Listed below are the surface energy, electron affinity and ionisation energy of 13 films that contain carbon. The values were calculated with the unnamed plane-wave code at the PBEsol level.

```
crystal          crystal structure    film  surface energy (J/m²)  electron affinity (eV)  ionisation energy (eV)
WSiC2(11-20)                   R3m   6.2 Å                   2.21                     4.7                   4.778
Si3GeC(010)                     Cm   7.1 Å                   1.35                     4.8                   4.893
YCN(010)                      C2/m   9.3 Å                   1.30                     2.7                   2.804
Ga2CO(11-20)                   R3m   8.2 Å                   1.27                     4.9                   5.037
Si4Ge3SnC2(010)                 Cm   7.3 Å                   1.18                     4.6                   4.745
Al2TeC(11-20)                  R3m   5.4 Å                   0.81                     4.2                   4.386
CaC2(001)                   I4/mmm  15.8 Å                   0.72                     4.8                   6.079
GePb2C(11-20)                  R3m   4.0 Å                   0.47                     4.0                   4.475
Si2GeC(11-20)                 P3m1   6.8 Å                   0.46                     4.4                   4.482
Na5LiC6(010)                  Imm2   6.1 Å                   0.42                     1.2                   4.647
K2PtC2(11-20)                P-3m1  10.2 Å                   0.40                     1.7                   2.338
KCSN(010)                     Pbcm   9.9 Å                   0.18                     1.8                   5.967
ScGa3C3(11-20)               P-6m2   8.6 Å                  −0.07                     3.7                   4.003
```

The surface energies range from −0.07 J/m² for ScGa3C3(11-20) to 2.21 J/m² for WSiC2(11-20). Crystals with a larger electron affinity tend to show a higher surface energy as well.

One counterexample is found in CaC2(001), whose electron affinity is larger than that of YCN(010) (4.8 eV against 2.7 eV) while its surface energy is lower (0.72 J/m² against 1.30 J/m²). The mean surface energy is 1.30 J/m² for the 4 members that contain silicon and 0.61 J/m² for the remainder of the set.